For 10 crystals that contain tellurium, we compute the elastic constant C12 and band gap with PBEsol, using GPAW, and collect the results in the table below.

```
crystal,structure,C12 (GPa),band gap (eV)
BaTeO4,I4_1/a,61.8,2.69
BeCd2Te2S,I-4m2,27.4,0.95
ZnCd2Te2Se,P3m1,34.2,0.34
Zn2Cd2Te3Se,P3m1,35.4,0.16
CdSnPbTe3,P3m1,33.3,0.00
Cd2Hg2Te3Se,P3m1,37.1,0.00
GaAgTe2,P-4m2,32.9,0.00
Cd2TeS,P3m1,41.8,0.00
GaAuTe2,I-42d,47.9,0.00
HgCdTe2,P4/mmm,49.4,0.00
```

BaTeO4 has the highest elastic constant C12 in the table (61.8 GPa), and BeCd2Te2S has the lowest elastic constant C12 (27.4 GPa). For this set of crystals, knowing the elastic constant C12 tells us little about the band gap.

With PBEsol, calculated band gaps usually fall below the measured ones. These calculations cannot tell whether every crystal here can actually be made. Some exist only on paper.